For 6 lead-doped crystals that contain oxygen, the gap between filled and empty levels, maximum atomic spin moment and distance to the site's neighbours were calculated with PBEsol using GPAW 26.7.0, and the results are given below.

| crystal | crystal structure | defect | gap between filled and empty levels (eV) | max. spin moment of an atom (μB) | mean distance to neighbours (Å) |
|---|---|---|---|---|---|
| LaYAl2O6 | R32 | Pb-doped, cell of 40 atoms | 0.182 | 0.24 | 2.2200 |
| AlBiO3 | R3c | Pb-doped, cell of 40 atoms | 0.205 | 0.21 | 2.2448 |
| ScAlIn2O6 | R3 | Pb-doped, cell of 40 atoms | 0.000 | 0.20 | 2.3032 |
| NaScO2 | R-3m | Pb-doped, cell of 28 atoms | 0.053 | 0.22 | 2.3210 |
| BiBrO | – | Pb-doped, sheet, cell of 24 atoms | 0.023 | 0.17 | 2.3798 |
| Lu2O3 | P-3m1 | Pb-doped, −1.5% biaxial strain in the (0001) plane, cell of 30 atoms | 0.000 | 0.20 | 2.4233 |

As a tendency, the maximum atomic spin moment was smaller for crystals with a larger distance to the site's neighbours. Pb-doped NaScO2 and Pb-doped AlBiO3 did not follow this tendency. Pb-doped NaScO2 had the larger distance to the site's neighbours of the two (2.3210 Å against 2.2448 Å), but its maximum atomic spin moment of 0.22 μB was larger than the 0.21 μB of Pb-doped AlBiO3.